The following table gives calculated Young's modulus and elastic constant C44 for 9 crystals that contain nickel. The calculations used SevenNet-l3i5 as implemented in SevenNet.

| crystal | structure | Young's modulus (GPa) | C44 (GPa) |
|---|---|---|---|
| Ni3Se2S | P3m1 | 29 | 10.08 |
| Ni3SnPbS2 | R-3m | 54 | 27.60 |
| TiAl2Ni | P3m1 | 64 | 45.41 |
| Al3NiRhRu | P4mm | 151 | 54.62 |
| Co6NiPt | P-6m2 | 187 | 55.55 |
| ZrTiNi2O6 | R3 | 162 | 58.43 |
| TiFeNi3Pd3 | P-4m2 | 163 | 77.13 |
| FeNi2Pt | R-3m | 196 | 81.35 |
| MnNi3 | Cu3Au type | 186 | 100.51 |

The Young's modulus and the elastic constant C44 tend to rise together in this table. Take Co6NiPt and TiFeNi3Pd3. The Young's modulus of Co6NiPt is higher, 187 GPa against 163 GPa, but its elastic constant C44, 55.55 GPa, is lower than that of TiFeNi3Pd3, 77.13 GPa. The Young's modulus ranges from 29 GPa for Ni3Se2S to 196 GPa for FeNi2Pt. A close match in Young's modulus between Co6NiPt (187 GPa) and MnNi3 (186 GPa) does not extend to the elastic constant C44, which is 55.55 GPa and 100.51 GPa respectively.